Collected here are the Young's modulus, Debye temperature and minimum optical phonon frequency of 15 crystals of space group Pnma, as obtained from MACE-MPA-0 calculations in MACE.

```
crystal,Young's modulus (GPa),elastic Debye temperature (K),min. optical phonon at Γ (cm⁻¹)
V3C2,341.07,722,112.91
MnCo2B,248.62,548,111.78
YGaO3,212.69,544,103.35
Ga2SiO5,156.30,543,84.63
HfNbSi,234.44,399,81.96
Nb3C2,249.32,491,72.08
Fe3C2,258.74,600,50.44
SrCaO2,103.89,412,44.48
Ba2CdO3,79.13,272,43.71
MgAgP,50.16,243,25.49
LaLuSe3,65.44,214,23.28
TlSbS3,22.32,141,19.84
CuBiTe2,34.81,144,17.77
CsBaBr3,14.04,111,15.82
SrGaBO4,134.14,488,-85.31
```

On the whole, a higher Young's modulus goes with a higher Debye temperature in this table. For HfNbSi and Ga2SiO5 the tendency does not hold. With 234.44 GPa, the Young's modulus of HfNbSi is higher than the 156.30 GPa of Ga2SiO5, yet its Debye temperature, 399 K, is lower than 543 K.

The phonon frequencies are tabulated with imaginary values given as negative numbers, so a negative entry signals that the structure is not stable in this form.